## The band gaps of crystals that contain oxygen as calculated

The table below lists the band gaps of 10 crystals that contain oxygen, as I calculated them with LDA in FLEUR MaX-R8.1. The crystal structures come from an earlier relaxation with r2SCAN. The mean atomic mass is listed for reference and follows from the formula alone. The band gaps here come from LDA, which usually gives smaller values than measurements do.

```
crystal     structure  mean atomic mass (u)  band gap (eV)
TiSi2GeO8          Pm                    25           1.26
TiV3O8           P2/m                    27           0.00
ZrTiO2           P321                    43           0.00
BaZrAl2O6      P4/mmm                    38           1.68
TiO2             Pnma                    27           2.51
La2NiHgO6         R-3                    63           0.97
Sr3Zr2SnO9     P4/mmm                    47           2.88
InO            I4/mmm                    65           0.41
BaSrHf2O6       Fm-3m                    68           3.57
InSb2BrO4      P4/mmm                    63           0.92
```

Sorting the crystals by mean atomic mass does not bring their band gap into any recognisable order.